**Table of density and mean nearest-neighbour distance for crystals of space group Fm-3m that contain oxygen**

These are calculated values, not measured ones: density and mean nearest-neighbour distance for 12 crystals of space group Fm-3m that contain oxygen, computed with MACE-MPA-0 using MACE. The mean atomic mass follows from the formula alone and was not computed.

```
crystal,density (g/cm³),mean atomic mass (u),mean nearest-neighbour distance (Å)
Ba2ScBiO6,6.785,62.46,2.2922
NaLuZr2O6,5.606,47.64,2.2372
TaSn2BiO6,7.671,72.33,2.2258
Ca2TaBiO6,5.992,56.61,2.2254
Ba2YRuO6,6.174,56.06,2.2106
Ba2CdOsO6,7.356,67.33,2.1919
Ba2CaOsO6,6.587,60.10,2.1894
Sr2HgOsO6,7.371,66.21,2.1733
Sr2ZnTeO6,5.859,46.42,2.1416
Sr2ZnOsO6,6.766,52.68,2.1319
La2YAlO6,6.159,48.97,2.1024
LaPb2PO6,8.249,68.03,2.0355
```

The density does not follow the mean nearest-neighbour distance in any clear way across these crystals. Ba2ScBiO6 has the largest mean nearest-neighbour distance in the table at 2.2922 Å, and LaPb2PO6 the smallest mean nearest-neighbour distance at 2.0355 Å.